## Films that contain tellurium and their calculated electron affinity, minimum direct gap and ionisation energy

In this exercise we examine 7 films that contain tellurium. The table reports their electron affinity, minimum direct gap and ionisation energy, each calculated with PW91 as implemented in SIESTA. All structures entered the calculations in the form obtained from an earlier relaxation with PBEsol.

<table>
<tr><th>crystal</th><th>crystal structure</th><th>film</th><th>electron affinity (eV)</th><th>minimum direct gap (eV)</th><th>ionisation energy (eV)</th></tr>
<tr><td>Pb5Te2Se2S(11-20)</td><td>R3m</td><td>6.6 Å</td><td>3.9</td><td>0.739</td><td>4.46</td></tr>
<tr><td>PtTeSe(11-20)</td><td>P3m1</td><td>3.9 Å</td><td>4.1</td><td>0.739</td><td>4.28</td></tr>
<tr><td>Pb5TeSeS3(11-20)</td><td>R3m</td><td>6.4 Å</td><td>3.8</td><td>0.833</td><td>4.42</td></tr>
<tr><td>Ca2Ge2Te3Se3(010)</td><td>Cm</td><td>9.6 Å</td><td>3.9</td><td>0.881</td><td>4.76</td></tr>
<tr><td>RbHfAgTe3(010)</td><td>P2_1/m</td><td>8.3 Å</td><td>3.3</td><td>1.276</td><td>4.47</td></tr>
<tr><td>Cd4HgTe5(11-20)</td><td>R3m</td><td>9.2 Å</td><td>3.7</td><td>1.463</td><td>5.15</td></tr>
<tr><td>Mg3HgTe3S(11-20)</td><td>P3m1</td><td>4.5 Å</td><td>2.9</td><td>2.758</td><td>5.62</td></tr>
</table>

The highest ionisation energy in the table belongs to Mg3HgTe3S(11-20) (5.62 eV), the lowest to PtTeSe(11-20) (4.28 eV). On the whole, crystals with a larger minimum direct gap also have a higher ionisation energy. The tendency does not hold in every case. Compare Pb5TeSeS3(11-20) and Pb5Te2Se2S(11-20): the former has the larger minimum direct gap (0.833 eV against 0.739 eV), but its ionisation energy is lower (4.42 eV against 4.46 eV). Averaged over the 4 crystals that contain selenium, the ionisation energy is 4.48 eV. For the remaining crystals the mean is 5.08 eV.